The maximum atomic spin moment, density of states near the Fermi level and degree of spin polarisation near the Fermi level shown for these 16 crystals that contain palladium are calculated values, obtained with LDA in FLEUR. All geometries had first been relaxed with PBEsol, a different method from the one used here.

```
crystal,max. spin moment of an atom (μB),DOS within 0.2 eV of the Fermi level (states/eV per atom),degree of spin polarisation (%)
NiPd2Pt (Pmm2),0.66,1.865,31
Ni2PdPt2 (Imm2),0.68,1.825,38
MnNi6Pd (P4/mmm),2.66,1.643,18
NiAuPd2 (P3m1),0.71,1.522,59
CoCuPdPt (Pmmm),1.85,1.469,66
CoNiPd2 (P3m1),1.88,1.271,66
Fe3PdN (Pm-3m),2.22,1.188,34
CoPd (R-3m),1.86,1.125,73
MnFe2Ni2Pd (Cm),2.86,1.080,16
FeNiPd2 (P2/m),2.96,1.035,69
FePd (R-3m),2.79,0.860,66
Co3Pd3Sb2 (P4mm),0.90,0.778,37
MnFeNi3Pd3 (P2/m),3.43,0.763,34
MnFeNi3Pd3 (Amm2),3.41,0.743,35
Fe2PdPt (Pmmm),2.80,0.691,39
MnPd2Sb (Heusler),3.78,0.473,17
```

In most rows, maximum atomic spin moment and density of states near the Fermi level pull in opposite directions: a larger maximum atomic spin moment usually comes with a lower density of states near the Fermi level. The rule does not hold for every pair. MnNi6Pd has a larger maximum atomic spin moment than Co3Pd3Sb2 (2.66 μB against 0.90 μB), yet a higher density of states near the Fermi level (1.643 states/eV per atom against 0.778 states/eV per atom). The 4 crystals that contain platinum have a mean density of states near the Fermi level of 1.462 states/eV per atom, against 1.040 states/eV per atom for the rest.